### Transverse speed of sound, density and elastic constant C11 across crystals that contain molybdenum

Here we collect 10 crystals that contain molybdenum. For each, the transverse speed of sound, density and elastic constant C11 were calculated with SevenNet-l3i5, using SevenNet.

```
crystal,structure,transverse speed of sound (km/s),density (g/cm³),C11 (GPa)
Nb3AlPtMo3,R3,2.68,9.9,294
NiMo,P4/mmm,2.42,9.8,345
Nb5MoC3N3,P3m1,3.65,8.0,432
HfMo2C3,P-3m1,3.52,10.2,495
TiCo6Mo,P-6m2,2.57,9.0,289
TiMoN,I4_1md,3.54,7.1,438
Hf3Mo3Sn2,R32,1.99,11.6,201
TaMoAsC,P3m1,2.64,11.0,289
CrAlMo,I4mm,2.89,6.9,212
TiMo2C3,P-6m2,4.12,7.3,502
```

The transverse speed of sound ranges from 1.99 km/s for Hf3Mo3Sn2 up to 4.12 km/s for TiMo2C3. There is a general tendency for the elastic constant C11 to be higher in crystals whose transverse speed of sound is higher.

An exception appears with CrAlMo and NiMo. The elastic constant C11 of CrAlMo is lower (212 GPa, against 345 GPa for NiMo), even though CrAlMo has the higher transverse speed of sound (2.89 km/s, against 2.42 km/s). The 4 crystals that contain carbon have a mean transverse speed of sound of 3.48 km/s, while the others have a mean of 2.68 km/s.